Films with (110) faces: calculated electron affinity and band gap

The following table summarizes calculated electron affinity and band gap for 7 films with (110) faces. The calculations employed HSE06+D3(BJ) as implemented in VASP. The geometries used here were obtained from an earlier relaxation with r2SCAN.

\begin{tabular}{lrrrr}
\hline
crystal & crystal structure & film & electron affinity (eV) & band gap (eV) \\
\hline
CdGeAs2(110) & I-42d & 6.3 Å & 4.496 & 1.045 \\
RbKIBr(110) & P4/mmm & 13.8 Å & 1.435 & 5.083 \\
MgO(110) & zinc blende & 6.5 Å & 2.290 & 4.389 \\
BeSnAs2(110) & I-42d & 15.8 Å & 4.317 & 0.960 \\
LiGe2N3(110) & Cmc2\_1 & 14.3 Å & 2.619 & 3.894 \\
CdSnAs2(110) & I-42d & 8.7 Å & 4.064 & 1.254 \\
CdO(110) & zinc blende & 7.2 Å & 4.801 & 1.741 \\
\hline
\end{tabular}

A larger band gap is, for the most part, accompanied by a smaller electron affinity. This tendency is not without exceptions. Although CdO(110) has the larger band gap (1.741 eV against 0.960 eV for BeSnAs2(110)), its electron affinity of 4.801 eV is larger than that of BeSnAs2(110), 4.317 eV. Of all entries, RbKIBr(110) shows the largest band gap, 5.083 eV, whereas the band gap of BeSnAs2(110), 0.960 eV, is the smallest.